For 16 films with (11-20) faces, we calculated the electron affinity and mean nearest-neighbour distance with PBE as implemented in VASP 6.6.1.

```
crystal              crystal structure                    film  electron affinity (eV)  mean nearest-neighbour distance (Å)
CsRbICl(11-20)                     R3m                   5.1 Å                    1.57                               3.2885
Al2CO(11-20)                     P-6m2                   5.2 Å                    3.09                               1.9430
GaInAsP(11-20)                     R3m                   4.1 Å                    3.62                               2.4095
Al3GaSb3As(11-20)                  R3m                   4.3 Å                    3.68                               2.5628
Mg3ZnO4(11-20)                    R-3m                   4.5 Å                    3.72                               2.0559
LiTaO3(11-20)                      R3c                   7.8 Å                    3.93                               1.9137
Al2Ga3Sb5(11-20)                   R3m                   8.8 Å                    3.95                               2.6827
AlBSbAs(11-20)                     R3m                   3.9 Å                    4.06                               2.1911
GeSn2C(11-20)                     P3m1                   3.9 Å                    4.09                               2.2210
GeTe(11-20)                        R3m                  12.7 Å                    4.10                               2.8094
CdHgTeSe(11-20)                      –  9 Å, Te at the surface                    4.20                               2.7033
Ga2In2SbAsN2(11-20)                  –  8 Å, Sb at the surface                    4.42                               2.1202
CdSnSb2(11-20)                     R3m                   9.4 Å                    4.43                               2.8168
HgSe(11-20)                   wurtzite                   6.6 Å                    4.58                               2.6491
GaAuAsP(11-20)                     R3m                   5.8 Å                    4.72                               2.3950
Al4Sb2AsP(11-20)                   R3m                   6.3 Å                    4.94                               2.5090
```

For these crystals, knowing the electron affinity says little about the mean nearest-neighbour distance.